The table below collects the lattice parameters a for 15 crystals of space group P6_3/mmc that contain fluorine, computed with PBE+U in VASP 6.6.1. The mean atomic mass column isn't a calculated result, since it simply follows from the formula.

```
crystal,mean atomic mass (u),a (Å)
RbK2Ni3F9,34.05,5.844
K3Cr2F9,28.02,5.909
K3Co2F9,29.01,5.916
Cs2KNi3F9,43.47,6.038
Rb3Mn2NiF9,39.73,6.072
RbK2Fe3F9,33.48,6.086
Rb3Mn2CoF9,39.75,6.103
Rb3Co2F9,38.95,6.128
Cs3ZnNi2F9,50.17,6.147
Cs2KCo2F9,42.41,6.216
Cs3MnCo2F9,49.50,6.237
Cs2KV2F9,41.27,6.272
Cs2RbCr2F9,44.73,6.274
CsRb2V2F9,41.19,6.305
Cs3Co2F9,49.11,6.420
```

On the whole, lattice parameter a and mean atomic mass go up together, in the sense that crystals whose lattice parameter a is larger mostly have a higher mean atomic mass. One exception is CsRb2V2F9 against Cs3ZnNi2F9: CsRb2V2F9 has the larger lattice parameter a (6.305 Å against 6.147 Å), yet its mean atomic mass is lower, 41.19 u against 50.17 u. Look also at Rb3Co2F9 and Cs2KNi3F9. With 6.128 Å against 6.038 Å, Rb3Co2F9 has the larger lattice parameter a, but its mean atomic mass of 38.95 u is lower than the 43.47 u of Cs2KNi3F9, so this pair breaks the tendency as well. The 8 crystals that contain caesium have a mean lattice parameter a of 6.239 Å, and the rest a mean of 6.008 Å.